### Results for crystals that contain tin: band gaps

For 13 crystals that contain tin, the table shows band gaps. These are results of HSEsol calculations run in VASP 6.6.1. Before these calculations, each structure was relaxed using rev-vdW-DF2. Unlike the other columns, mean atomic mass follows from the formula alone.

| crystal | mean atomic mass (u) | band gap (eV) |
|---|---|---|
| WSnTe4 (P-6m2) | 135.5 | 0.00 |
| SnPbSbF (Amm2) | 116.7 | 0.00 |
| Sn4Te6SeS (Pm) | 112.6 | 0.00 |
| MoSn3Te4Se4 (P3m1) | 106.5 | 0.00 |
| VPtSnSe6 (P3m1) | 93.2 | 0.00 |
| Sn4Se3S (Pm) | 93.0 | 1.05 |
| ZnSnSe2 (P-6m2) | 85.5 | 0.60 |
| Zr2Sn2Se7S (P3m1) | 83.7 | 0.98 |
| SnPbO3 (P4mm) | 74.8 | 2.42 |
| ZrPt2SnS8 (P2) | 71.4 | 1.95 |
| GeSnS2 (Pmn2_1) | 63.9 | 1.22 |
| GeSnO2 (Pmn2_1) | 55.8 | 2.01 |
| GeSnS4 (P-3m1) | 53.3 | 1.33 |

Broadly, as the mean atomic mass rises here, the band gap falls. One exception: SnPbO3 has a higher mean atomic mass than GeSnS4, 74.8 u against 53.3 u, but a larger band gap, 2.42 eV against 1.33 eV. For VPtSnSe6 and Sn4Se3S the mean atomic mass is nearly equal, 93.2 u against 93.0 u, whilst the band gap is 0.00 eV against 1.05 eV.